Crystals of two elements compared by volume per atom and density

Given: the volume per atom and density of 9 crystals of two elements, as calculated with PBE in VASP. Volumes from PBE are usually slightly larger than measured ones, which makes the densities slightly too low.

| crystal | volume per atom (Å³) | density (g/cm³) |
|---|---|---|
| HfRe (WC type) | 18.263 | 16.58 |
| In3Cu7 (C2) | 15.155 | 8.65 |
| Zr3Cd (Cu3Au type) | 22.191 | 7.22 |
| Zr2Si (I4/mcm) | 19.442 | 5.99 |
| SrGa2 (P6/mmm) | 26.324 | 4.77 |
| Al3Ag (R-3m) | 16.787 | 4.67 |
| CuS2 (Pa-3) | 16.441 | 4.30 |
| AlAs (Pa-3) | 21.614 | 3.91 |
| InC6 (P6/mmm) | 16.057 | 2.76 |

Of these, HfRe has the highest density (16.58 g/cm³) and InC6 the lowest density (2.76 g/cm³). Here the density does not follow the volume per atom in any clear pattern. The density follows from two numbers, the mean atomic mass in u and the volume per atom in Å³: their ratio times 1.6605 is the density in g/cm³.